Here are 9 crystals of three elements with their density of states near the Fermi level and maximum atomic spin moment. The values come from rev-vdW-DF2 calculations run in VASP. Before these calculations, the structures had been relaxed with PBEsol.

```
crystal   structure  DOS within 0.2 eV of the Fermi level (states/eV per atom)  max. spin moment of an atom (μB)
MnGaNi2     Heusler                                                       0.68                              3.24
Cr3RuAs4       P2/m                                                       0.64                              2.60
Cr3MoAs4       P2/m                                                       0.74                              2.55
Co8PdRu        P2/m                                                       1.31                              1.69
CaTaFe4       F-43m                                                       0.80                              1.68
CaZrFe4       F-43m                                                       0.76                              1.58
Co5CuSn2       Pmm2                                                       1.46                              1.08
In2Co2Au       P3m1                                                       1.21                              0.69
LiFeAs       P4/nmm                                                       0.62                              0.31
```

MnGaNi2 has the largest maximum atomic spin moment in the table at 3.24 μB, and LiFeAs the smallest at 0.31 μB. Sorting by maximum atomic spin moment tells little about density of states near the Fermi level. The two look unrelated in this set. Mean maximum atomic spin moment: 1.15 μB for the 3 crystals that contain cobalt, 1.99 μB for all others. Co8PdRu and CaTaFe4 have nearly the same maximum atomic spin moment (1.69 μB and 1.68 μB) but clearly different values of density of states near the Fermi level: 1.31 states/eV per atom and 0.80 states/eV per atom.